**Crystals that contain phosphorus: band gaps**

Using SIESTA 5.4.2 at the PBEsol level, we calculated the band gaps of 11 crystals that contain phosphorus. The values are listed below. Structural relaxation was done beforehand, with r2SCAN. No calculation was needed for the mean atomic mass, which is obtained from the formula.

| crystal | band gap (eV) | mean atomic mass (u) |
|---|---|---|
| CdSnP2 (I-42d) | 0.43 | 73.3 |
| AlInSbP (R3m) | 0.16 | 73.6 |
| B3SbAsP (Cm) | 0.65 | 43.3 |
| Hg3P2 (Ia-3) | 0.00 | 132.7 |
| KInP2S7 (C2) | 1.99 | 40.0 |
| Cs2AuPI6 (P4/mmm) | 0.00 | 125.5 |
| Al5GaP6 (P-4m2) | 1.41 | 32.5 |
| Ag3PO4 (Pnma) | 0.20 | 52.3 |
| MoP (NiAs type) | 0.00 | 63.5 |
| GaIn5AsP5 (Pmm2) | 0.46 | 72.8 |
| OsP2 (Immm) | 0.00 | 84.1 |

On the whole, the mean atomic mass is lower where the band gap is larger. Compare AlInSbP with MoP: AlInSbP has the larger band gap (0.16 eV against 0.00 eV) but the higher mean atomic mass (73.6 u against 63.5 u). GaIn5AsP5 and Ag3PO4 also go against the trend. The band gap of GaIn5AsP5 is larger than that of Ag3PO4 (0.46 eV and 0.20 eV respectively), but the mean atomic mass of GaIn5AsP5, at 72.8 u, is higher than the 52.3 u found for Ag3PO4.